# The minimum direct gap and shear modulus of crystals that contain phosphorus from calculation

For 11 crystals that contain phosphorus, the minimum direct gap and shear modulus were computed with the unnamed code using PBEsol. The values are collected in the table below.

```
crystal    structure  minimum direct gap (eV)  shear modulus (GPa)
InPO4       I4_1/amd                    3.113                   61
Zn2GaPN4         I-4                    2.917                  105
B4AsP3           R3m                    2.658                  153
Al4AsP3          R3m                    2.126                   44
Al6SbAsP4       C222                    1.054                   41
AlIn2AsP2         Cm                    0.875                   34
Ga6SbAsP4       C222                    0.732                   46
GaIn6P7           R3                    0.699                   35
GaIn2AsP2         Cm                    0.377                   35
AuP2          P2_1/c                    0.365                   36
In3AsP2        I-4m2                    0.221                   30
```

The minimum direct gap ranges from 0.221 eV for In3AsP2 to 3.113 eV for InPO4. Where the minimum direct gap is larger, the shear modulus is usually higher too. The tendency is not without exceptions. Thus AlIn2AsP2 has a larger minimum direct gap than AuP2 (0.875 eV against 0.365 eV), yet its shear modulus is lower: 34 GPa compared with 36 GPa.